### Calculated band gaps for crystals that contain oxygen

Here are calculated band gaps for 10 crystals that contain oxygen. The calculations were done with MVS in VASP. All structures come from an earlier relaxation with PBEsol. I took the mean atomic mass straight from the formula, not from the calculations.

| crystal | structure | mean atomic mass (u) | band gap (eV) |
|---|---|---|---|
| Gd2O3 | P-3m1 | 72 | 4.334 |
| GdLuO3 | P-3m1 | 76 | 4.690 |
| CdCoO2 | P4/mmm | 51 | 0.000 |
| CoO | rock salt | 37 | 0.000 |
| CdO | rock salt | 64 | 0.396 |
| SiO2 | P4_12_12 | 20 | 6.775 |
| TaVO5 | P-1 | 45 | 2.019 |
| GdLuO3 | P3m1 | 76 | 4.672 |
| Lu2O3 | P-3m1 | 80 | 4.834 |
| GeO2 | P4_12_12 | 35 | 4.632 |

I see no clear relation between mean atomic mass and band gap in this table.